### Calculated values of band gap, lattice parameter c and mean nearest-neighbour distance for crystals of space group I-42d

The following table gives calculated values of the band gap, lattice parameter c and mean nearest-neighbour distance for 16 crystals of space group I-42d. All calculations were carried out with PBE+D3(BJ) in GPAW.

| crystal | band gap (eV) | c (Å) | mean nearest-neighbour distance (Å) |
|---|---|---|---|
| MgCdTe2 | 1.651 | 12.93 | 2.78 |
| AgInTe2 | 0.165 | 12.76 | 2.77 |
| GaAgTe2 | 0.341 | 12.12 | 2.67 |
| CdSnAs2 | 0.000 | 12.01 | 2.63 |
| AlCuTe2 | 1.248 | 11.93 | 2.58 |
| CdGeAs2 | 0.000 | 11.32 | 2.50 |
| ZnGeAs2 | 0.184 | 11.22 | 2.45 |
| CdSiAs2 | 0.636 | 10.94 | 2.43 |
| SnS2 | 1.601 | 10.49 | 2.42 |
| AlCuSe2 | 1.030 | 11.03 | 2.41 |
| HfS2 | 1.941 | 10.81 | 2.40 |
| NaS2 | 1.891 | 11.53 | 2.32 |
| GaCuS2 | 0.753 | 10.57 | 2.29 |
| AlCuS2 | 1.828 | 10.46 | 2.27 |
| GeS2 | 2.227 | 9.30 | 2.24 |
| SiS2 | 2.873 | 8.79 | 2.15 |

- Where the band gap was larger, the mean nearest-neighbour distance was mostly smaller.
- This did not hold for MgCdTe2 and ZnGeAs2. The band gap of MgCdTe2 was larger (1.651 eV against 0.184 eV), while its mean nearest-neighbour distance was larger (2.78 Å against 2.45 Å).
- Averaged over the 7 crystals that contain sulfur, the band gap came to 1.873 eV, against 0.584 eV for the remaining crystals.

Band gaps calculated with PBE+D3(BJ) are usually smaller than measured ones.